This table gives change in volume per atom and distance to the site's neighbours for 9 point defects in crystals that contain antimony. The values are not measured. They were calculated with PBEsol, using the unnamed code.

| crystal | crystal structure | defect | change in volume (%) | mean distance to neighbours (Å) |
|---|---|---|---|---|
| CuSbS2 | Pnma | Si-doped, cell of 32 atoms | 0.0 | 2.4302 |
| Ga4In2Sb5As | Pm | Si-doped, cell of 24 atoms | −1.3 | 2.6084 |
| GaSb | zinc blende | 3.7% Ag | −0.1 | 2.6486 |
| AlIn5Sb2P4 | P3m1 | Sn-doped, cell of 36 atoms | −0.3 | 2.7197 |
| AlIn5Sb6 | Pmm2 | Sn-doped, cell of 24 atoms | −0.3 | 2.7265 |
| AlGa3Sb4 | Cm | Mg-doped, cell of 32 atoms | 0.7 | 2.7389 |
| Ga2In2Sb3As | Cm | Cd-doped, cell of 32 atoms | 0.8 | 2.7467 |
| GaCdSbS | R3m | Pb-doped, cell of 28 atoms | 3.0 | 2.8283 |
| GdSb | rock salt | 25% Mg | 0.8 | 3.0944 |

GdSb with 25% Mg has the largest distance to the site's neighbours, 3.0944 Å. Si-doped CuSbS2 has the smallest, 2.4302 Å. The distance to the site's neighbours and the change in volume per atom tend to rise together: a larger distance to the site's neighbours usually goes with a larger change in volume per atom. The tendency does not hold for Sn-doped AlIn5Sb2P4 and Si-doped CuSbS2. For Sn-doped AlIn5Sb2P4, the distance to the site's neighbours is 2.7197 Å and the change in volume per atom is −0.3 %. For Si-doped CuSbS2, they are 2.4302 Å and 0.0 %. So Sn-doped AlIn5Sb2P4 has the larger distance to the site's neighbours but the smaller change in volume per atom.